**Results for crystals that contain aluminium: formation energies**

Below: formation energies for 10 crystals that contain aluminium, as calculated with PBE in GPAW. The mean atomic mass in the table was not calculated in these runs. It follows from the formula.

| crystal | structure | formation energy (eV/atom) | mean atomic mass (u) |
|---|---|---|---|
| AlGaFe4Co6 | I4/mmm | -0.186 | 56.1 |
| GaAlSb2 | F-43m | -0.173 | 85.1 |
| Al3CuAg | P3m1 | -0.050 | 50.5 |
| ScAlSi | P-6m2 | -0.457 | 33.3 |
| BaCaAl7Ga | P2 | -0.227 | 43.6 |
| Ti3AlN | Pm-3m | -0.937 | 36.9 |
| Al3In3Ni2 | P2/m | 0.018 | 67.8 |
| Al2O3 | R3m | -2.855 | 20.4 |
| Al2SbAs | Pmn2_1 | -0.309 | 62.7 |
| TiAl2 | I4/mmm | -0.251 | 33.9 |

A higher mean atomic mass tended to go with a higher formation energy in this table. Against this tendency, the formation energy of Al2SbAs (-0.309 eV/atom) was lower than that of Al3CuAg (-0.050 eV/atom), even though Al2SbAs had the higher mean atomic mass (62.7 u against 50.5 u). Of the crystals in the table, Al3In3Ni2 had the highest formation energy (0.018 eV/atom) and Al2O3 the lowest formation energy (-2.855 eV/atom).